The table gives effective electron mass and effective hole mass of 18 crystals that contain zinc. These are calculated values, obtained with PBE+D3(BJ) in CP2K. Geometry relaxation was done with a different method, PBEsol, before these calculations. Mean atomic mass comes from the chemical formula, not from the calculations.

| crystal | mean atomic mass (u) | electron mass (mₑ) | hole mass (mₑ) |
|---|---|---|---|
| ZnSiCS (R3m) | 34 | 0.32 | 0.49 |
| Zn2As2O7 (C2/m) | 36 | 0.29 | 1.86 |
| Zn2SiSnO6 (R3) | 37 | 0.25 | 2.24 |
| ZnO (wurtzite) | 41 | 0.15 | 0.44 |
| MgZn4CdO6 (R3) | 41 | 0.16 | 0.49 |
| MgZn3CdS5 (R3m) | 49 | 0.18 | 0.54 |
| CdZnS2 (Pm) | 60 | 0.15 | 0.37 |
| Zn6TeSe3S2 (P2) | 68 | 0.09 | 0.37 |
| Zn2Cd4Se3S3 (Pm) | 76 | 0.10 | 0.25 |
| Zn2Cd4Se3S3 (Pc) | 76 | 0.10 | 0.26 |
| Zn6Te2Se3S (P1) | 76 | 0.08 | 0.41 |
| Zn2Cd2TeSe2S (P3) | 84 | 0.09 | 0.25 |
| Zn2Cd2TeSe2S (P31m) | 84 | 0.09 | 0.26 |
| MgZn2CdTe4 (P3m1) | 97 | 0.10 | 0.27 |
| Zn3Cd2HgTe6 (P3m1) | 116 | 0.05 | 0.15 |
| Zn2CdHgTe4 (I-4) | 119 | 0.05 | 0.12 |
| ZnCd3HgTe5 (Cm) | 124 | 0.04 | 0.11 |
| ZnCdHgTe3 (P3m1) | 127 | 0.03 | 0.08 |

Crystals with a larger effective hole mass mostly have a lower mean atomic mass. MgZn2CdTe4 and Zn2Cd4Se3S3 (Pm) go against this. MgZn2CdTe4 has the larger effective hole mass (0.27 mₑ against 0.25 mₑ), yet its mean atomic mass is higher: 97 u against 76 u.

The same kind of exception occurs for Zn2SiSnO6 and ZnSiCS. Zn2SiSnO6 has the larger effective hole mass, 2.24 mₑ compared with 0.49 mₑ. Its mean atomic mass, however, is higher, 37 u compared with 34 u. For crystals that contain oxygen (4 of them), the average effective hole mass is 1.26 mₑ. For the others it is 0.28 mₑ.